### Fermi velocity and density across a set of crystals of two elements

Using CP2K with LDA, the Fermi velocity and density were calculated for 11 crystals of two elements, and the results are collected in the table below.

<table>
<tr><th>crystal</th><th>structure</th><th>mean Fermi velocity (×10⁵ m/s)</th><th>density (g/cm³)</th></tr>
<tr><td>AlMo3</td><td>Immm</td><td>3.94</td><td>8.8</td></tr>
<tr><td>AlNi</td><td>R-3m</td><td>6.56</td><td>6.1</td></tr>
<tr><td>TiN</td><td>NiAs type</td><td>4.15</td><td>5.5</td></tr>
<tr><td>Mg2Cd</td><td>antifluorite</td><td>9.90</td><td>3.7</td></tr>
<tr><td>Zr3Al</td><td>Cu3Au type</td><td>3.61</td><td>6.3</td></tr>
<tr><td>CuO</td><td>wurtzite</td><td>2.43</td><td>6.1</td></tr>
<tr><td>AlGe</td><td>Cmmm</td><td>14.00</td><td>4.9</td></tr>
<tr><td>MnAl</td><td>CsCl type</td><td>2.66</td><td>5.7</td></tr>
<tr><td>CaGe2</td><td>Cmmm</td><td>7.83</td><td>4.6</td></tr>
<tr><td>AlCu</td><td>R-3m</td><td>9.65</td><td>5.8</td></tr>
<tr><td>BP</td><td>NiAs type</td><td>10.39</td><td>3.5</td></tr>
</table>

The density ranges from 3.5 g/cm³ for BP up to 8.8 g/cm³ for AlMo3. On the whole, the Fermi velocity tends to be lower where the density is higher. AlMo3 and CuO go against this tendency. AlMo3 has the higher density of the two (8.8 g/cm³ against 6.1 g/cm³), but its Fermi velocity (3.94 ×10⁵ m/s) is higher than that of CuO (2.43 ×10⁵ m/s). AlNi and MnAl also go against the tendency. Although AlNi has a higher density than MnAl, at 6.1 g/cm³ versus 5.7 g/cm³, the Fermi velocity of AlNi is higher, with 6.56 ×10⁵ m/s against 2.66 ×10⁵ m/s for MnAl.